For 8 crystals of space group P1 that contain oxygen we calculated the volume per atom and density with PBE, using VASP. The results are collected in the table below.

| crystal | volume per atom (Å³) | density (g/cm³) |
|---|---|---|
| Zn3In4O | 20.1 | 6.9 |
| Bi2Te2O3 | 25.9 | 6.6 |
| Sb2TeO2 | 20.7 | 6.5 |
| Al3BiO3 | 15.1 | 5.3 |
| Ca2Al2O3 | 15.1 | 2.9 |
| Al6O | 14.9 | 2.8 |
| Si9N8O6 | 12.5 | 2.7 |
| B5O | 9.0 | 2.2 |

Sorting by density and by volume per atom gives broadly similar orders, since crystals with a higher density tend to have a larger volume per atom. Zn3In4O and Bi2Te2O3 go against this tendency. The density of Zn3In4O (6.9 g/cm³) is higher than that of Bi2Te2O3 (6.6 g/cm³), yet its volume per atom (20.1 Å³) is smaller than the volume per atom of Bi2Te2O3 (25.9 Å³). The rule to keep in mind: density = mean atomic mass / volume per atom. Take the mass in u and the volume in Å³, then multiply by 1.6605 to obtain g/cm³. The volume per atom spans a range from 9.0 Å³ for B5O up to 25.9 Å³ for Bi2Te2O3.